Table of Fermi velocity and density of states near the Fermi level for crystals of two elements

For 14 crystals of two elements, the Fermi velocity and density of states near the Fermi level were calculated with r2SCAN using VASP 6.6.1, and the results are given below. All calculations use crystal structures relaxed previously with PBEsol. The column of mean atomic mass is derived from the formula alone and involves no calculation.

| crystal | mean Fermi velocity (×10⁵ m/s) | DOS within 0.2 eV of the Fermi level (states/eV per atom) | mean atomic mass (u) |
|---|---|---|---|
| InBi (Immm) | 12.47 | 0.40 | 161.9 |
| PtSb (NiAs type) | 8.32 | 0.41 | 158.4 |
| IrSn (NiAs type) | 8.36 | 0.36 | 155.5 |
| TaRu (R-3m) | 4.37 | 1.09 | 141.0 |
| FePt (P4/mmm) | 5.83 | 0.57 | 125.5 |
| Ni2Pt (CdI2 type) | 3.40 | 1.15 | 104.2 |
| TaB (Cmcm) | 6.62 | 0.20 | 95.9 |
| CrTe (NiAs type) | 4.20 | 0.41 | 89.8 |
| NiPd (P-3m1) | 2.50 | 1.47 | 82.6 |
| TiSe (NiAs type) | 2.76 | 0.56 | 63.4 |
| TiZn3 (Cu3Au type) | 3.78 | 0.73 | 61.0 |
| ScGe (Cmcm) | 4.77 | 0.46 | 58.8 |
| LiZn (Fd-3m) | 10.67 | 0.29 | 36.2 |
| V2H (C2/m) | 3.62 | 0.68 | 34.3 |

At 1.47 states/eV per atom, the density of states near the Fermi level of NiPd is the highest in the table. The lowest is that of TaB, at 0.20 states/eV per atom. Where the density of states near the Fermi level is higher, the Fermi velocity is mostly lower. Compare TaRu and TiSe: the density of states near the Fermi level is 1.09 states/eV per atom for TaRu and 0.56 states/eV per atom for TiSe, while the Fermi velocity is 4.37 ×10⁵ m/s and 2.76 ×10⁵ m/s. So the crystal with the higher density of states near the Fermi level here has the higher Fermi velocity.